## Zirconium-doped crystals that contain oxygen: maximum gap near the Fermi level, change in volume per atom and distance to the site's neighbours

This table gives 12 zirconium-doped crystals that contain oxygen and their maximum gap near the Fermi level, change in volume per atom and distance to the site's neighbours. All values come from PBE calculations run in VASP 6.6.1.

```
crystal    crystal structure                      defect  max. gap near the Fermi level (eV)  change in volume (%)  mean distance to neighbours (Å)
CaSc2SnO6                 R3  Zr-doped, cell of 40 atoms                                 3.0                  1.17                             2.13
LuTaO4                  P2/c  Zr-doped, cell of 24 atoms                                 4.3                  1.65                             2.12
BaSnO3      cubic perovskite  Zr-doped, cell of 40 atoms                                 1.4                  0.40                             2.10
HfO2                P4_2/nmc  Zr-doped, cell of 24 atoms                                 4.5                  0.36                             2.08
TaSbO5                    Pm  Zr-doped, cell of 28 atoms                                 1.8                  2.06                             2.09
CeO2                fluorite  Zr-doped, cell of 24 atoms                                 1.8                 −2.29                             2.27
TiO2                P4_2/mnm  Zr-doped, cell of 24 atoms                                 2.0                  3.70                             2.09
HfGeO4                I4_1/a  Zr-doped, cell of 24 atoms                                 4.0                  0.48                             2.22
LiNbO3                   R3c  Zr-doped, cell of 40 atoms                                 3.5                  1.27                             2.05
LuYO3                   P3m1  Zr-doped, cell of 30 atoms                                 3.9                 −0.90                             2.26
La2O3                   Ia-3  Zr-doped, cell of 40 atoms                                 3.3                 −2.11                             2.17
Li2TaNbO6                R-3  Zr-doped, cell of 40 atoms                                 2.8                  1.41                             2.09
```

The maximum gap near the Fermi level of Zr-doped HfO2 is 4.5 eV. This is the largest value in the table. The maximum gap near the Fermi level of Zr-doped BaSnO3 is the smallest, at 1.4 eV. No clear link between the maximum gap near the Fermi level and the change in volume per atom appears in these data.